## Crystals that contain hafnium: calculated minimum direct gaps

This table holds calculated values, not measured ones: the minimum direct gaps of 8 crystals that contain hafnium, obtained with GLLB-SC in GPAW. Before these calculations, I relaxed the crystal structures with PBE+D3(BJ). The mean atomic mass is given by the formula and does not depend on the calculations.

```
crystal	minimum direct gap (eV)	mean atomic mass (u)
HfSeS (C2/m)	1.14	97
HfSeS (P2/m)	1.37	97
Hf5Se4S6 (P3m1)	1.66	93
ZrHf2Se4S2 (Cm)	1.28	92
HfS2 (P6_3mc)	2.91	81
HfNCl (Pmmn)	3.80	76
HfO2 (CdI2 type)	7.98	70
Zr2Hf3S10 (C2/m)	1.86	69
```

Of all the crystals here, HfO2 has the largest minimum direct gap (7.98 eV), while HfSeS (C2/m) has the smallest (1.14 eV). Crystals with a larger minimum direct gap mostly have a lower mean atomic mass. HfNCl and Zr2Hf3S10 go against this: with 3.80 eV against 1.86 eV, HfNCl has the larger minimum direct gap, while its mean atomic mass (76 u) is higher than that of Zr2Hf3S10 (69 u). Averaged over the 4 crystals that contain selenium, the minimum direct gap is 1.36 eV, compared with 4.14 eV for the remaining crystals.